# Calculated Young's modulus and density of states near the Fermi level of crystals of space group P4/mmm

This table gives the Young's modulus and density of states near the Fermi level for 17 crystals of space group P4/mmm. The values come from calculations with r2SCAN, done in the unnamed code.

| crystal | Young's modulus (GPa) | DOS within 0.2 eV of the Fermi level (states/eV per atom) |
|---|---|---|
| TiAl6W | 253 | 0.256 |
| ZrAl6W | 241 | 0.292 |
| Al4Ni3Ag | 180 | 0.323 |
| AlCo2W | 384 | 0.358 |
| TiMoC2 | 536 | 0.398 |
| Ti2Al5W | 191 | 0.473 |
| Al4Ni3Rh | 203 | 0.495 |
| NiCu2Ag | 137 | 0.496 |
| HfTiB2 | 227 | 0.547 |
| Ta2Al5Rh | 211 | 0.547 |
| Al5RhW2 | 216 | 0.590 |
| TiTaAl2 | 200 | 0.598 |
| Hf2AlCu | 136 | 0.603 |
| AuPt | 94 | 0.681 |
| TiIr2W | 325 | 0.727 |
| TiAgIr2 | 293 | 0.778 |
| TiAl | 194 | 0.795 |

For these crystals, the density of states near the Fermi level and the Young's modulus appear unrelated. Of all crystals in the table, TiMoC2 has the highest Young's modulus, at 536 GPa. The lowest Young's modulus belongs to AuPt, at 94 GPa.